So what's in the table: 9 crystals of three elements, with minimum optical phonon frequency and birefringence for each, worked out using PBEsol in the unnamed plane-wave code.

```
crystal               min. optical phonon at Γ (cm⁻¹)  birefringence, extraordinary less ordinary index
LuVO4 (I4_1/amd)                                   93                                             0.195
AlB2N3 (P3m1)                                     123                                             0.038
NaAlS2 (I-42d)                                     95                                             0.000
Cs2SnF6 (Fm-3m)                                    32                                             0.000
Ba3SrTe4 (Pm-3m)                                   40                                             0.000
VCoSi (half-Heusler)                              308                                             0.000
TiGeO3 (P4mm)                                    -108                                            -0.024
SrHfO3 (R-3)                                      114                                            -0.098
ZnCO3 (R-3c)                                      146                                            -0.252
```

VCoSi has the highest minimum optical phonon frequency here, 308 cm⁻¹. At the other end is TiGeO3, with -108 cm⁻¹. Sorting by minimum optical phonon frequency doesn't put birefringence in any recognisable order here.

Look for minus signs in the phonon column. A negative value here stands for an imaginary frequency, and that tells us the structure is not stable as it is.